Calculations with optB88-vdW in SIESTA provided the lattice parameter c, band gap and volume per atom of 11 crystals of space group Cm that contain sulfur, which are presented in the following table.

| crystal | c (Å) | band gap (eV) | volume per atom (Å³) |
|---|---|---|---|
| Rb2KNaS6 | 7.576 | 1.175 | 27.193 |
| Hg6Se5S | 7.656 | 0.000 | 30.508 |
| Cd6Se5S | 7.552 | 0.536 | 29.316 |
| Na2HgSnSe3S | 7.046 | 0.179 | 28.027 |
| MnCdSeS | 7.239 | 0.516 | 25.715 |
| GeBiSbS4 | 6.892 | 0.326 | 24.613 |
| Li2HgSnSe3S | 7.182 | 0.838 | 26.163 |
| Zn6Se5S | 7.008 | 1.238 | 23.425 |
| Cu2HgSnSe3S | 7.093 | 0.000 | 25.162 |
| Cd3Te2S | 9.091 | 0.178 | 32.748 |
| Ni2TeS | 5.925 | 0.000 | 17.851 |

The lattice parameter c ranges from 5.925 Å for Ni2TeS to 9.091 Å for Cd3Te2S. In the majority of cases, the crystals of larger volume per atom are also those of larger lattice parameter c. An exception is Na2HgSnSe3S. Its volume per atom (28.027 Å³) is larger than that of MnCdSeS (25.715 Å³), yet its lattice parameter c, 7.046 Å, is smaller than the 7.239 Å of MnCdSeS.